Here we have 6 point defects in crystals that contain indium, and for each one the change in volume per atom and distance to the site's neighbours were calculated with OFR2, using VASP.

\begin{tabular}{lrrrr}
\hline
crystal & crystal structure & defect & change in volume (\%) & mean distance to neighbours (Å) \\
\hline
Al4In4Sb3As5 & Cm & 12.5\% Si & -0.05 & 2.4927 \\
Nb3In & Pm-3n & Pb-doped, cell of 32 atoms & 0.34 & 2.9699 \\
In2SbAs & I-42d & S-doped, cell of 32 atoms & 0.31 & 2.6637 \\
In2TeSe & R-3m & 14.3\% P & -1.64 & 2.7906 \\
In2Pt & antifluorite & Mn-doped, cell of 24 atoms & 0.22 & 2.7550 \\
Mg2InAgTe4 & I-42m & Ge-doped, cell of 32 atoms & -0.44 & 2.7424 \\
\hline
\end{tabular}

Knowing the distance to the site's neighbours of a crystal here doesn't tell you much about its change in volume per atom, since the two aren't related in any obvious way. Of all the crystals here, the distance to the site's neighbours is largest for Pb-doped Nb3In (2.9699 Å) and smallest for Al4In4Sb3As5 with 12.5% Si (2.4927 Å).